Crystals of space group Pm that contain nitrogen: calculated shear modulus and Poisson's ratio

The following table contains calculated values of the shear modulus and Poisson's ratio for 15 crystals of space group Pm that contain nitrogen. The calculations were performed in SevenNet with SevenNet-l3i5.

```
crystal	shear modulus (GPa)	Poisson's ratio
Zr2Hf4C3N3	137	0.259
Hf4V2C3N3	131	0.274
ZnAl6SnN8	95	0.273
Al2Ga3InN6	85	0.279
Hf4Cr2C3N3	73	0.340
Al3As3N8	72	0.299
HfSi5N8	61	0.361
AlIn3N4	61	0.313
Sc3AlN4	58	0.323
HfTiCr2N2	57	0.354
AlGa3PN3	57	0.295
Y3AlN4	45	0.336
Mg3Zn3W2N8	42	0.343
Ta3Al3N8	42	0.328
V3Al3N8	39	0.336
```

In general, crystals with a higher shear modulus have a lower Poisson's ratio, although the relation is not strict. This does not hold for HfSi5N8 and Ta3Al3N8. The shear modulus is 61 GPa for HfSi5N8 and 42 GPa for Ta3Al3N8, whereas the Poisson's ratio is 0.361 for HfSi5N8 and 0.328 for Ta3Al3N8, so that the Poisson's ratio of HfSi5N8 is higher.

A second exception is given by Hf4Cr2C3N3 and AlGa3PN3. Of the two, the higher shear modulus belongs to Hf4Cr2C3N3 (73 GPa, against 57 GPa for AlGa3PN3), while its Poisson's ratio of 0.340 is nonetheless higher than the 0.295 of AlGa3PN3. A mean Poisson's ratio of 0.291 is obtained for the 3 crystals that contain carbon, against 0.320 for all others.